We used GPAW 26.7.0 with r2SCAN to calculate the band gaps of 13 crystals that contain yttrium, and the table summarizes what came out. Unlike the other columns, the mean atomic mass comes straight from the chemical formula and was not calculated.

| crystal | structure | mean atomic mass (u) | band gap (eV) |
|---|---|---|---|
| YPt3 | Cu3Au type | 168.54 | 0.00 |
| YSc2P3 | P4/mmm | 45.29 | 0.00 |
| YMgScOs | F-43m | 87.10 | 0.00 |
| YAgSn | P6_3mc | 105.16 | 0.00 |
| YZn | CsCl type | 77.14 | 0.00 |
| Y3AlC | Pm-3m | 61.14 | 0.00 |
| Y2Sc2AlInN6 | Cm | 41.13 | 1.23 |
| KYS2 | R-3m | 48.03 | 2.75 |
| YAlO3 | Cm | 32.78 | 2.86 |
| Li3YBr6 | Fm-3m | 58.91 | 3.74 |
| YCl3 | P6_3/m | 48.81 | 4.47 |
| Y2O3 | Ia-3 | 45.16 | 4.68 |
| Y2Si2O7 | P2_1/c | 31.45 | 5.65 |

As a rule, though not in every case, the crystals with a higher mean atomic mass are those with a smaller band gap. YCl3 and Y2Sc2AlInN6 run against this tendency. Although the mean atomic mass of YCl3 is higher, 48.81 u as against 41.13 u, its band gap (4.47 eV) is larger than that of Y2Sc2AlInN6 (1.23 eV). The 3 crystals that contain oxygen have a mean band gap of 4.40 eV, compared with 1.22 eV for the others. Although the mean atomic mass is almost identical for YSc2P3 (45.29 u) and Y2O3 (45.16 u), the band gap is 0.00 eV for the former and 4.68 eV for the latter.